### Computed band gap and effective electron mass for crystals that contain sodium

The band gap and effective electron mass below are computed values. We got them with optB88-vdW in VASP 6.6.1, for 6 crystals that contain sodium. We didn't relax the structures in this step. They'd been relaxed with r2SCAN before.

```
crystal    structure  band gap (eV)  electron mass (mₑ)
NaAuC2N2         R-3           1.51               0.245
Na2GaInS4        I-4           2.23               0.283
Na2CuPS4         I-4           2.11               0.321
Rb2NaInF6      Fm-3m           5.60               0.579
K3NaTe2O6        P-3           3.59               1.203
K3NaSe2O6        P-3           4.42               1.364
```

Now compare the effective electron mass with the band gap. A larger effective electron mass mostly comes with a larger band gap. The trend isn't perfect. Compare Na2CuPS4 with Na2GaInS4. Effective electron mass: 0.321 mₑ and 0.283 mₑ. Band gap: 2.11 eV and 2.23 eV. So Na2CuPS4 has the larger effective electron mass, but its band gap is smaller. The band gap runs from 1.51 eV for NaAuC2N2 up to 5.60 eV for Rb2NaInF6.